**Calculated Fermi velocity and density of states near the Fermi level of crystals of the WC type**

Take 12 crystals of the WC type. Their Fermi velocity and density of states near the Fermi level, as listed below, were obtained from PBE calculations in FLEUR. The atoms were not relaxed in these runs. That step had been done before, with PBEsol.

```
crystal  mean Fermi velocity (×10⁵ m/s)  DOS within 0.2 eV of the Fermi level (states/eV per atom)
YSc                                2.36                                                      1.955
VC                                 2.69                                                      0.779
AuIr                               3.00                                                      1.494
CuIr                               3.01                                                      1.173
AgIr                               3.27                                                      1.142
NbC                                3.72                                                      0.800
CrP                                3.90                                                      0.537
AuPd                               5.54                                                      0.595
AlRu                               6.12                                                      0.543
ZnPt                               7.18                                                      0.494
MgBi                              10.17                                                      0.522
InAu                              10.49                                                      0.377
```

YSc has the highest density of states near the Fermi level here, 1.955 states/eV per atom. InAu has the lowest, 0.377 states/eV per atom. Put the Fermi velocity next to the density of states near the Fermi level. Where the Fermi velocity is higher, the density of states near the Fermi level is mostly lower. Not every pair follows this. For CuIr, the Fermi velocity is 3.01 ×10⁵ m/s, above the 2.69 ×10⁵ m/s of VC. But the density of states near the Fermi level of CuIr is 1.173 states/eV per atom, which is higher than the 0.779 states/eV per atom of VC. Take this series: CuIr 1.173 states/eV per atom, AgIr 1.142 states/eV per atom, AuIr 1.494 states/eV per atom. One element steps down its group. The density of states near the Fermi level goes up at some steps and down at others. Group the crystals. The 3 that contain iridium have a mean density of states near the Fermi level of 1.270 states/eV per atom. The remaining ones have a mean of 0.734 states/eV per atom.